The table below lists the distance to the site's neighbours and change in volume per atom of 10 point defects in crystals that contain gallium, all calculated with PET-OMat-S in UPET.

| crystal | crystal structure | defect | mean distance to neighbours (Å) | change in volume (%) |
|---|---|---|---|---|
| GaFe3O6 | R3 | Ge-doped, cell of 40 atoms | 1.95 | −0.144 |
| AlGa3In2N6 | P3m1 | Cd-doped, cell of 48 atoms | 2.23 | 1.954 |
| Ga2CS | R3m | Cd-doped, cell of 28 atoms | 2.29 | 2.437 |
| AlGaPN | R3m | Sn-doped, cell of 28 atoms | 2.31 | 2.347 |
| Ga3InP4 | R3m | Si-doped, +3% biaxial strain in the (0001) plane, cell of 32 atoms | 2.35 | −0.338 |
| Al2GaAs3 | P3m1 | Si-doped, cell of 48 atoms | 2.44 | −0.112 |
| ScGaN2 | R-3m | 7.14% Si | 2.54 | 7.438 |
| HfGaNi | P-62m | Zn-doped, cell of 27 atoms | 2.55 | −0.146 |
| Ga2Ag2TeSe3 | Fmm2 | Mg-doped, cell of 32 atoms | 2.64 | 0.362 |
| GaSb | wurtzite | 5.56% Ge | 2.72 | 0.511 |

Of all the crystals listed, GaSb with 5.56% Ge has the largest distance to the site's neighbours, 2.72 Å, while Ge-doped GaFe3O6 has the smallest, 1.95 Å. In this set of crystals, knowing the change in volume per atom tells us little about the distance to the site's neighbours. Compare Ge-doped GaFe3O6 and Zn-doped HfGaNi. Their change in volume per atom is nearly the same (−0.144 % and −0.146 %), but their distance to the site's neighbours differs clearly: 1.95 Å against 2.55 Å.